### Calculated band gaps of crystals that contain magnesium

The table below lists the band gaps of 8 crystals that contain magnesium, calculated with LDA in GPAW 26.7.0. Before these calculations, the structures had been relaxed with a different method, PBE. Mean atomic masses were taken from the formulas, not from the calculations.

| crystal | band gap (eV) | mean atomic mass (u) |
|---|---|---|
| MgHg2SeS2 (P3m1) | 0.000 | 94.76 |
| MgPd3 (Cmmm) | 0.000 | 85.89 |
| Mg2Bi (P6/mmm) | 0.000 | 85.86 |
| BaMgGe (P4/nmm) | 0.000 | 78.09 |
| SrMgCl4 (R-3m) | 3.393 | 42.29 |
| MgSnO3 (cubic perovskite) | 0.792 | 38.20 |
| MgGeO3 (C2/c) | 2.421 | 28.99 |
| MgCO3 (R-3c) | 4.821 | 16.86 |

There is a clear tendency in the table. Crystals whose mean atomic mass is higher usually have a band gap that is smaller. An exception is SrMgCl4: its mean atomic mass is higher than that of MgSnO3 (42.29 u against 38.20 u), yet its band gap is larger (3.393 eV against 0.792 eV).